# Table of Poisson's ratio and elastic constant C13 for crystals of space group P6_3mc

We calculated the Poisson's ratio and elastic constant C13 of 13 crystals of space group P6_3mc with PBE+D3(BJ), using VASP, and list them in the following table.

| crystal | Poisson's ratio | C13 (GPa) |
|---|---|---|
| HfO2 | 0.21 | 26.92 |
| NbTeSe | 0.29 | 9.35 |
| WTeS | 0.18 | 15.04 |
| Ga2TeSe | 0.25 | 11.16 |
| HfSe2 | 0.25 | 9.49 |
| ReTeSe | 0.23 | 31.79 |
| NbSeS | 0.31 | 10.21 |
| TaSeS | 0.28 | 7.39 |
| SnS2 | 0.23 | 12.35 |
| In2SeS | 0.28 | 12.95 |
| LaTeCl | 0.33 | 34.63 |
| MoTeS | 0.20 | 15.61 |
| TiTeS | 0.34 | 16.89 |

Within these crystals, the Poisson's ratio gives little guide to the elastic constant C13. The highest elastic constant C13 in the table belongs to LaTeCl (34.63 GPa), the lowest elastic constant C13 to TaSeS (7.39 GPa).